### Computed electron affinity and band gap for films with (110) faces

In this section I turn to 8 films with (110) faces. Their electron affinity and band gap, as listed below, come from calculations with LDA that I carried out in PySCF 2.15.1. The crystal structures used here had previously been relaxed with r2SCAN.

| crystal | crystal structure | film | electron affinity (eV) | band gap (eV) |
|---|---|---|---|---|
| HgSe(110) | zinc blende | 4.3 Å | 4.30 | 1.188 |
| Pb7SeS6(110) | C2/m | 8.3 Å | 3.94 | 1.072 |
| Cd3SeS2(110) | Cmc2_1 | 12.6 Å | 4.70 | 1.349 |
| HfSnS4(110) | Imma | 10.3 Å | 5.45 | 0.971 |
| CdSe(110) | zinc blende | 4.4 Å | 4.08 | 1.883 |
| SrH2(110) | fluorite | 8.3 Å | 2.28 | 1.305 |
| GeO2(110) | I-42d | 7.2 Å | 5.90 | 2.302 |
| TlI(110) | CsCl type | 5.9 Å | 3.91 | 1.815 |

The largest band gap in the table belongs to GeO2(110) and the smallest to HfSnS4(110). The electron affinity gives little indication of the band gap here. The two do not appear to be related in any clear way.